## Calculated longitudinal speed of sound, Poisson's ratio, transverse speed of sound and maximum zone-centre phonon frequency without LO shift of crystals of space group Pm-3m

The following table reports the longitudinal speed of sound, Poisson's ratio, transverse speed of sound and maximum zone-centre phonon frequency without LO shift of 9 crystals of space group Pm-3m. All values were computed at the PBEsol level with the unnamed plane-wave code.

| crystal | longitudinal speed of sound (km/s) | Poisson's ratio | transverse speed of sound (km/s) | max. phonon at Γ, no LO shift (cm⁻¹) |
|---|---|---|---|---|
| Lu3MgO | 4.1 | 0.219 | 2.46 | 379 |
| La3InO | 4.2 | 0.271 | 2.35 | 353 |
| La3MgO | 4.3 | 0.264 | 2.41 | 341 |
| GaCu3N | 5.0 | 0.392 | 2.09 | 520 |
| HfIn3N4 | 5.4 | 0.334 | 2.67 | 464 |
| Mg3GaN | 6.7 | 0.211 | 4.05 | 498 |
| Ta3WC4 | 6.7 | 0.225 | 4.00 | 638 |
| Sc3ZnO | 7.0 | 0.202 | 4.28 | 516 |
| HfNb3CN3 | 7.5 | 0.274 | 4.17 | 564 |

The maximum zone-centre phonon frequency without LO shift is highest for Ta3WC4 (638 cm⁻¹) and lowest for La3MgO (341 cm⁻¹). In general, a higher longitudinal speed of sound is accompanied by a higher maximum zone-centre phonon frequency without LO shift. One departure from the trend involves La3MgO and Lu3MgO: La3MgO has the higher longitudinal speed of sound of the two (4.3 km/s versus 4.1 km/s) but the lower maximum zone-centre phonon frequency without LO shift (341 cm⁻¹ versus 379 cm⁻¹). For the 4 crystals that contain oxygen, the mean maximum zone-centre phonon frequency without LO shift amounts to 397 cm⁻¹. The remaining crystals average 537 cm⁻¹.